## Computed density and basal-plane phonon-limited electron mobility at 300 K of crystals that contain antimony

Listed: 9 crystals that contain antimony, with their density and basal-plane phonon-limited electron mobility at 300 K from PBEsol calculations in Quantum ESPRESSO. For the mobility, the bands were fitted to HSE06 in VASP, and the electron–phonon couplings come from a GGA in Quantum ESPRESSO. Mean atomic mass: taken from the formula, not from the calculations. The calculations say nothing about whether every one of these crystals can be made. Some have only been described on paper.

```
crystal  structure  density (g/cm³)  mean atomic mass (u)  basal-plane phonon-limited electron mobility at 300 K (cm²/(V s))
Ca3Sb2       P-3m1            3.795                 72.75                                                               90.4
GaBSbP        P3m1            5.115                 58.32                                                              177.1
InBSbP         R3m            5.381                 69.59                                                              260.4
InBSbP        P3m1            5.399                 69.59                                                              339.8
Mg3Sb2       P-3m1            4.083                 63.29                                                              356.4
B2SbP          R3m            4.952                 43.59                                                              554.1
AlBSbP        P3m1            4.107                 47.63                                                              566.8
Al2SbP       P-4m2            3.510                 51.67                                                              602.9
B2SbAs         R3m            5.753                 54.58                                                              685.2
```

In most cases, the crystal with the higher mean atomic mass has the lower basal-plane phonon-limited electron mobility at 300 K. B2SbAs and B2SbP go against this. B2SbAs has the higher mean atomic mass (54.58 u against 43.59 u), yet its basal-plane phonon-limited electron mobility at 300 K is higher: 685.2 cm²/(V s) against 554.1 cm²/(V s).

InBSbP (P3m1) and GaBSbP also depart from the tendency: the mean atomic mass of InBSbP (P3m1), 69.59 u, is higher than that of GaBSbP, 58.32 u, but the basal-plane phonon-limited electron mobility at 300 K of InBSbP (P3m1), 339.8 cm²/(V s), is higher than that of GaBSbP, 177.1 cm²/(V s). Basal-plane phonon-limited electron mobility at 300 K: maximum 685.2 cm²/(V s) (B2SbAs), minimum 90.4 cm²/(V s) (Ca3Sb2). Along AlBSbP 566.8 cm²/(V s), GaBSbP 177.1 cm²/(V s), InBSbP (P3m1) 339.8 cm²/(V s), where one element is replaced by the next in its group, the basal-plane phonon-limited electron mobility at 300 K goes up and down.